We report the electron–phonon coupling constant, formation energy and basal-plane phonon-limited resistivity at 300 K of 7 crystals that contain silicon, calculated at the r2SCAN level with the unnamed code.

```
crystal    structure  electron–phonon coupling λ  formation energy (eV/atom)  basal-plane phonon-limited resistivity at 300 K (μΩ cm)
TaNbSi2C4       P3m1                       0.813                      −0.084                                                      109
TaSiGe          I4mm                       0.291                      −0.238                                                        9
VSi2          P6_422                       0.404                      −0.465                                                       69
TaMoSi         P-62m                       0.294                      −0.567                                                       81
HfNi2Si2      I4/mmm                       0.303                      −0.774                                                       16
Zr4AlSiN2      P-6m2                       0.573                      −1.228                                                       30
Ti2SiN           R3m                       0.246                      −1.291                                                        8
```

Of the crystals considered, TaNbSi2C4 has the highest basal-plane phonon-limited resistivity at 300 K, at 109 μΩ cm, whereas Ti2SiN has the lowest, at 8 μΩ cm. In broad terms, the electron–phonon coupling constant tends to be larger where the basal-plane phonon-limited resistivity at 300 K is higher. One exception is TaMoSi relative to Zr4AlSiN2. The basal-plane phonon-limited resistivity at 300 K is 81 μΩ cm for TaMoSi and 30 μΩ cm for Zr4AlSiN2, but the electron–phonon coupling constant of TaMoSi, 0.294, is smaller than the 0.573 of Zr4AlSiN2.